**Minimum direct gaps for crystals of three elements**

The table lists 12 crystals of three elements with their minimum direct gaps, calculated with PBE in Quantum ESPRESSO. Prior to these calculations, all structures had been relaxed with LDA. Values of mean atomic mass follow directly from the chemical formula.

| crystal | structure | mean atomic mass (u) | minimum direct gap (eV) |
|---|---|---|---|
| LiNbO3 | R3c | 30 | 3.6 |
| Na2Zn3Te4 | P-43m | 84 | 1.1 |
| HfTiO4 | Pmc2_1 | 48 | 3.2 |
| ScInN2 | P4/mmm | 47 | 1.1 |
| CaZnO2 | P3m1 | 34 | 1.8 |
| GeSnO4 | Pmn2_1 | 43 | 1.4 |
| CaMoO4 | I4_1/a | 33 | 3.4 |
| ZrSiO4 | I4_1/amd | 31 | 5.1 |
| ScAlN2 | P-6m2 | 25 | 2.0 |
| Ga4SbP3 | Amm2 | 62 | 0.2 |
| SiGeO4 | Pmn2_1 | 27 | 3.3 |
| SiGeO4 | C2 | 27 | 4.6 |

- The minimum direct gap of ZrSiO4, 5.1 eV, is the largest minimum direct gap in the table. At the other end stands Ga4SbP3 with 0.2 eV.
- A higher mean atomic mass tends to go with a smaller minimum direct gap, though not in every case.
- Against the tendency, the minimum direct gap of ZrSiO4 is larger than that of ScAlN2 (5.1 eV against 2.0 eV), although ZrSiO4 has the higher mean atomic mass (31 u against 25 u).
- Split by whether they contain silicon, the crystals give mean minimum direct gaps of 4.3 eV (3 crystals) and 2.0 eV (the rest).